Overview of work function, energy above the bulk and mean nearest-neighbour distance in single layers that contain tellurium

For this table we calculated the work function, energy above the bulk and mean nearest-neighbour distance of 10 single layers that contain tellurium, using PBE+D3(BJ) as implemented in VASP.

| crystal | work function (eV) | energy above the bulk (J/m²) | mean nearest-neighbour distance (Å) |
|---|---|---|---|
| In2Te3 | 5.3 | 0.5 | 2.9332 |
| NbSnTe2Se2 | 5.1 | 0.5 | 2.6871 |
| ZrHf3TeSe7 | 5.0 | 0.4 | 2.6854 |
| VTe2 | 4.5 | 0.6 | 2.6843 |
| ScNbTe2Se2 | 5.0 | 0.5 | 2.6840 |
| HfTeS | 4.9 | 0.4 | 2.6640 |
| PtTe | 4.6 | 1.0 | 2.6044 |
| GaTlTeS | 4.5 | 0.3 | 2.6042 |
| VRhGe2Te6 | 4.8 | 0.5 | 2.5969 |
| CuTe | 4.3 | 0.6 | 2.5909 |

At the upper end of the work function range is In2Te3, with 5.3 eV. At the lower end is CuTe, with 4.3 eV. There is a general trend in the table for the work function to be larger where the mean nearest-neighbour distance is larger.

The trend does not hold for VTe2 and VRhGe2Te6. VTe2 has a larger mean nearest-neighbour distance than VRhGe2Te6 (2.6843 Å and 2.5969 Å). Its work function of 4.5 eV is still smaller than the 4.8 eV of VRhGe2Te6. Grouping the rows helps here: the crystals that contain selenium, 3 in all, have a mean work function of 5.0 eV, and the others have a mean of 4.7 eV.